# Results on outward shift of the neighbours, defect formation energy and maximum shift of a host atom for point defects in crystals that contain oxygen

This report covers 13 point defects in crystals that contain oxygen. Their outward shift of the neighbours, defect formation energy and maximum shift of a host atom were obtained from MACE-MPA-0 calculations carried out in MACE and are given in the following table.

| crystal | crystal structure | defect | mean outward shift of neighbours (Å) | defect formation energy (eV) | max. shift of a host atom (Å) |
|---|---|---|---|---|---|
| BaSrTi2O6 | P4/mmm | O vacancy (site 1 of 3), cell of 29 atoms | 0.17 | 4.871 | 0.171 |
| Hf3TiO8 | P-43m | Hf vacancy, cell of 23 atoms | 0.23 | 16.215 | 0.354 |
| Na3LiAl4O8 | C2 | Na vacancy (site 2 of 2), cell of 31 atoms | 0.07 | 2.877 | 0.343 |
| KNbO3 | Amm2 | K vacancy, cell of 29 atoms | 0.03 | 3.670 | 0.053 |
| SiGeSn2O8 | Immm | Si-on-Sn antisite, cell of 24 atoms | -0.16 | -1.935 | 0.225 |
| MgZnGa4O8 | F-43m | O vacancy (next to 3 Ga and 1 Zn), cell of 27 atoms | -0.06 | 5.312 | 0.376 |
| TiO2 | Fd-3m | Ti vacancy, cell of 23 atoms | -0.08 | 6.706 | 0.084 |
| BaTiO3 | C222_1 | O vacancy (site 5 of 5), cell of 29 atoms | 0.14 | 4.684 | 0.263 |
| Mg3ZnO4 | Pm-3m | O vacancy (next to 4 Mg and 2 Zn), cell of 31 atoms | -0.05 | 6.105 | 0.291 |
| AlInCu2O4 | C2/m | In vacancy, −0.5% biaxial strain in the (001) plane, cell of 31 atoms | 0.13 | 3.096 | 0.284 |
| AlGa3O6 | R3 | Al-on-Ga antisite (site 1 of 3), cell of 40 atoms | -0.06 | -2.815 | 0.072 |
| BaZr2PbO6 | I4mm | Zr vacancy, cell of 29 atoms | 0.10 | 14.977 | 0.415 |
| In2CuO4 | spinel | Cu vacancy, cell of 27 atoms | 0.17 | 2.505 | 0.178 |

The values of outward shift of the neighbours and defect formation energy do not appear to be related in any systematic way here. The 3 crystals that contain barium have a mean outward shift of the neighbours of 0.14 Å, compared with 0.02 Å for the others. Of the crystals in the table, the Hf vacancy in Hf3TiO8 has the largest outward shift of the neighbours, at 0.23 Å, and the Si-on-Sn antisite in SiGeSn2O8 the smallest, at -0.16 Å. The defect energies are stated for neutral defects, with atoms exchanged with the pure elements.